Here we collect 8 crystals that contain aluminium. For each, the band gap and effective electron mass were calculated with LDA, using CP2K 2026.2. We take the crystal structures as relaxed earlier with PBE.

| crystal | structure | band gap (eV) | electron mass (mₑ) |
|---|---|---|---|
| Al3In4BN8 | Cm | 0.76 | 0.16 |
| Al4Ga3As7 | R3m | 0.61 | 0.05 |
| Zn4AlInO7 | P6_3/mmc | 1.08 | 0.21 |
| Mg2Al3GaO8 | C2/m | 3.62 | 0.33 |
| ScAlIn2O6 | R3 | 2.50 | 0.31 |
| Al3InB2N6 | P3m1 | 1.08 | 0.53 |
| AlPO4 | P3_121 | 5.27 | 0.52 |
| YAlN2 | P3m1 | 1.72 | 0.30 |

- AlPO4 has the largest band gap of the table, 5.27 eV. At the other end is Al4Ga3As7, with 0.61 eV.
- There is a general tendency for the band gap to be larger in crystals whose effective electron mass is larger.
- An exception appears with Al3InB2N6 and ScAlIn2O6. The band gap of Al3InB2N6 is smaller (1.08 eV, against 2.50 eV for ScAlIn2O6), even though Al3InB2N6 has the larger effective electron mass (0.53 mₑ, against 0.31 mₑ).
- Although Al3InB2N6 and AlPO4 share nearly the same effective electron mass, 0.53 mₑ and 0.52 mₑ, they differ clearly in band gap, which is 1.08 eV for Al3InB2N6 and 5.27 eV for AlPO4.
- The mean band gap is 3.12 eV among the 4 crystals that contain oxygen and 1.04 eV among the rest.